### Comparing mean nearest-neighbour distance, elastic constant C11 and elastic constant C33 across crystals of three elements

To get a feel for how such data can be read, we start from a table of 12 crystals of three elements. Their mean nearest-neighbour distance, elastic constant C11 and elastic constant C33 were calculated with PET-OMat-S in UPET.

| crystal | structure | mean nearest-neighbour distance (Å) | C11 (GPa) | C33 (GPa) |
|---|---|---|---|---|
| Zr5HfN6 | P-6m2 | 2.29 | 442.3 | 471.56 |
| Hf3Mo2N5 | R-3m | 2.21 | 382.6 | 445.68 |
| TiCrN2 | P-3m1 | 2.08 | 425.3 | 336.52 |
| TiVC | P3m1 | 2.06 | 363.8 | 335.27 |
| CaMnCo10 | P6/mmm | 2.47 | 189.7 | 265.36 |
| Ni3SeO6 | R3 | 1.90 | 293.6 | 252.29 |
| Ni3Ru2Si10 | I4/mmm | 2.38 | 197.6 | 197.20 |
| Ga4CuIr | I422 | 2.62 | 139.4 | 182.05 |
| NdMo6Te8 | R-3 | 2.76 | 84.2 | 161.37 |
| Cu2Ag7Sn3 | P3m1 | 2.84 | 84.4 | 127.70 |
| BaZn2B2 | I4/mmm | 2.43 | 167.3 | 73.83 |
| SrSnSe2 | R-3m | 3.10 | 74.0 | 69.16 |

Of all the crystals listed, Zr5HfN6 has the highest elastic constant C11 (442.3 GPa) and SrSnSe2 the lowest (74.0 GPa). There is a clear trend between the elastic constant C33 and the elastic constant C11. On the whole, the crystals with a higher elastic constant C33 also show a higher elastic constant C11. The comparison of NdMo6Te8 with BaZn2B2 goes against the trend. Although NdMo6Te8 has the higher elastic constant C33 of the two, 161.37 GPa rather than 73.83 GPa, its elastic constant C11 is lower: 84.2 GPa against 167.3 GPa. If we separate the crystals that contain nitrogen from the others, we find a mean elastic constant C11 of 416.7 GPa for these 3 and 177.1 GPa for the remaining ones.